We calculate the maximum atomic spin moments of 8 crystals that contain tellurium with LDA in VASP and collect the values in the table below. The mean atomic mass does not come from the calculations. It follows from the formula.

```
crystal     structure  mean atomic mass (u)  max. spin moment of an atom (μB)
MnHg2Te3           Cm                139.82                             3.905
MnCdTe2         P-3m1                105.64                             3.668
CrAgTeSe          R3m                 91.61                             2.822
Cr5Te8           C2/m                 98.52                             2.643
GaFeAg2Te4        I-4                106.46                             2.552
CsTiTeSe         Pmm2                 96.84                             0.837
LiTiTe2         P-3m1                 77.50                             0.000
VMoTe2S2        P-6m2                 77.70                             0.000
```

Crystals with a higher mean atomic mass mostly have a larger maximum atomic spin moment as well. GaFeAg2Te4 breaks the pattern relative to CrAgTeSe. Its mean atomic mass is higher (106.46 u against 91.61 u), and still its maximum atomic spin moment is smaller (2.552 μB against 2.822 μB). We cannot tell from such calculations whether each of these crystals can be made, and some exist only on paper.